Computed Poisson's ratio, transverse speed of sound, shear modulus and mean nearest-neighbour distance for crystals that contain indium

Listed below are 15 crystals that contain indium together with their Poisson's ratio, transverse speed of sound, shear modulus and mean nearest-neighbour distance, as calculated with PET-OMat-S using UPET.

| crystal | Poisson's ratio | transverse speed of sound (km/s) | shear modulus (GPa) | mean nearest-neighbour distance (Å) |
|---|---|---|---|---|
| GaIn4P5 (R3m) | 0.2684 | 2.71 | 33 | 2.518 |
| AlGa3In2N6 (Pm) | 0.2604 | 3.79 | 84 | 1.978 |
| GaIn3Sb2As2 (Pmm2) | 0.2836 | 2.03 | 22 | 2.689 |
| YInN2 (P3m1) | 0.3425 | 2.59 | 38 | 2.213 |
| Sc3GaInN5 (Cm) | 0.2524 | 4.40 | 109 | 2.213 |
| In2Ir (antifluorite) | 0.4129 | 1.33 | 19 | 2.781 |
| Al4In2As5P (Cm) | 0.2642 | 2.91 | 35 | 2.470 |
| Ga3InSb4 (I-42m) | 0.2569 | 2.13 | 24 | 2.718 |
| MnInNiCu (P4/mmm) | 0.3883 | 1.83 | 28 | 2.636 |
| ScAl3GaInN6 (Cm) | 0.2838 | 4.27 | 81 | 1.943 |
| InCo2Ni (I4/mmm) | 0.3614 | 2.23 | 46 | 2.622 |
| GaInAs2 (P-4m2) | 0.2645 | 2.36 | 29 | 2.557 |
| Al3Ga2In3As2P6 (P1) | 0.2637 | 3.08 | 38 | 2.431 |
| InAu2PdSb (P3m1) | 0.4367 | 0.97 | 10 | 2.787 |
| Sc6Al3Ga2InN12 (P-1) | 0.2622 | 4.75 | 113 | 2.150 |

Among these crystals, InAu2PdSb has the largest mean nearest-neighbour distance, at 2.787 Å, and ScAl3GaInN6 the smallest, at 1.943 Å. The transverse speed of sound and the mean nearest-neighbour distance tend to move in opposite directions: where the transverse speed of sound is higher, the mean nearest-neighbour distance is mostly smaller. Sc3GaInN5 and AlGa3In2N6 run against this tendency. Sc3GaInN5 has the higher transverse speed of sound of the two (4.40 km/s and 3.79 km/s), while its mean nearest-neighbour distance is larger (2.213 Å and 1.978 Å).